The table below contains 6 crystals with the zinc-blende structure, together with their band gap and effective hole mass as calculated in PySCF 2.15.1 with PBE. Before these calculations, the structures were relaxed with PBEsol. The column of mean atomic mass requires no calculation, as it is determined by the formula.

```
crystal  band gap (eV)  mean atomic mass (u)  hole mass (mₑ)
BN                 4.5                 12.41            0.52
GaN                1.7                 41.87            0.35
GaP                1.6                 50.35            0.21
SnC                1.2                 65.36            0.26
CdS                1.1                 72.23            0.29
ZrC                0.5                 51.62            0.87
```

The band gap ranges from 0.5 eV for ZrC to 4.5 eV for BN. On the whole, a higher mean atomic mass goes together with a smaller band gap in this table. One exception concerns SnC and ZrC. The mean atomic mass is higher for SnC (65.36 u) than for ZrC (51.62 u), while the band gap of SnC, at 1.2 eV, is larger than that of ZrC, at 0.5 eV.

With PBE, calculated band gaps are generally smaller than the measured ones.